### Density of states near the Fermi level and volume per atom of crystals of space group C2/m

Calculated density of states near the Fermi level and volume per atom of 11 crystals of space group C2/m (PBE, the unnamed code). Mean atomic masses follow from the formulas, not from the calculations.

```
crystal     mean atomic mass (u)  DOS within 0.2 eV of the Fermi level (states/eV per atom)  volume per atom (Å³)
RbYAg8                    103.73                                                        0.3                23.380
Nb4AlN5                    46.86                                                        0.3                10.396
Hf3TiN4                    79.92                                                        0.4                11.298
Cd2PdPt                   131.58                                                        0.5                17.765
BaSrPd4Sb4                113.77                                                        0.5                24.942
Ta3Se4                    122.68                                                        0.5                19.936
Nb3Mo2N5                   54.07                                                        0.5                10.607
PbBi                      208.09                                                        0.6                35.001
V2H                        34.30                                                        0.7                 9.644
VNi4Mo                     63.61                                                        0.8                11.927
NiPtW2                    155.36                                                        0.9                14.778
```

Mean density of states near the Fermi level: 0.4 states/eV per atom for the 3 crystals that contain nitrogen, 0.6 states/eV per atom for the rest. Mean atomic mass and density of states near the Fermi level show no clear relation in this table. PBE usually gives volumes slightly larger than measured, and so densities slightly too low.